For 15 crystals of space group R3m, we calculated the formation energy and mean nearest-neighbour distance with PBEsol, using VASP 6.6.1. The results are collected in the table that follows. Unlike the other columns, the mean atomic mass requires no calculation of the crystal. The formula alone fixes it. Whether every crystal listed here can actually be made is a question these calculations do not answer, and some of them have so far existed only in theory.

```
crystal      formation energy (eV/atom)  mean nearest-neighbour distance (Å)  mean atomic mass (u)
Sr3LaTa3O12                       -3.17                                2.058                  59.8
HfTi6C2N5                         -1.66                                2.124                  40.0
LuYPCl                            -1.57                                2.693                  82.6
ZrHf6C4N3                         -1.46                                2.263                  89.4
Mg4Cd3Se3S4                       -1.00                                2.494                  57.1
InCuO2                            -0.93                                2.052                  52.6
Mg2Cd2HgS5                        -0.84                                2.485                  63.4
CuSiAsS                           -0.30                                2.217                  49.7
Al2Ga2Sb3P                        -0.13                                2.546                  73.7
ZnSnAs2                           -0.12                                2.497                  83.5
ZnInBiTe                          -0.10                                2.739                 129.2
B4SbAs5                            0.06                                2.114                  54.0
SiGe5Sn4                           0.10                                2.562                  86.6
Si2GeC2                            0.22                                1.960                  30.6
Ge5Pb4C                            0.62                                2.464                 120.4
```

Of all the crystals in the table, ZnInBiTe has the largest mean nearest-neighbour distance, at 2.739 Å, and Si2GeC2 has the smallest, at 1.960 Å. Crystals with a larger mean nearest-neighbour distance tend to have a higher mean atomic mass as well. Compare LuYPCl and Ge5Pb4C: the mean nearest-neighbour distance is larger for LuYPCl (2.693 Å, against 2.464 Å), while the mean atomic mass is lower (82.6 u, against 120.4 u). The tendency does not hold for Al2Ga2Sb3P and ZrHf6C4N3 either. Here Al2Ga2Sb3P is the crystal with the larger mean nearest-neighbour distance, 2.546 Å as opposed to 2.263 Å, while its mean atomic mass (73.7 u) is lower than that of ZrHf6C4N3 (89.4 u). The crystals Mg4Cd3Se3S4 and Ge5Pb4C have nearly the same mean nearest-neighbour distance, 2.494 Å and 2.464 Å, yet their mean atomic mass differs clearly: 57.1 u against 120.4 u.